## A data brief on crystals that contain platinum: density and volume per atom

The table below gives the density and volume per atom of 11 crystals that contain platinum, calculated with MACE-MPA-0 in MACE. Unlike the other columns, the mean atomic mass is taken from the formula, not calculated.

```
crystal,structure,mean atomic mass (u),density (g/cm³),volume per atom (Å³)
Pt3Mo,I4/mmm,170,18.367,15.396
Au2PdPt,P2/m,174,17.350,16.640
Co2Cu4PdPt,P4mm,84,10.957,12.759
Cu2Pt,P-3m1,107,13.199,13.511
Zn4CdAu2Pt,R-3m,120,12.283,16.273
Ti3Pt3Si2Ge,P-62m,95,10.293,15.373
PrInPt4,F-43m,173,14.923,19.215
VNiPt,P4/mmm,102,11.111,15.181
Ca2TiPtO6,I4/m,42,5.894,11.807
AlPt2O4,spinel,69,9.384,12.163
Pt6Si2Ge,P-6,144,15.872,15.104
```

Crystals with a larger volume per atom tend to have a higher mean atomic mass as well. Compare Ti3Pt3Si2Ge with Cu2Pt: the volume per atom is 15.373 Å³ for Ti3Pt3Si2Ge and 13.511 Å³ for Cu2Pt, so Ti3Pt3Si2Ge has the larger volume per atom. Its mean atomic mass, however, is lower, 95 u against 107 u.

The volume per atom is largest for PrInPt4 and smallest for Ca2TiPtO6, with values of 19.215 Å³ and 11.807 Å³. The volume per atom of Pt3Mo, 15.396 Å³, is close to the 15.181 Å³ of VNiPt. Their values of the mean atomic mass are well apart, 170 u and 102 u.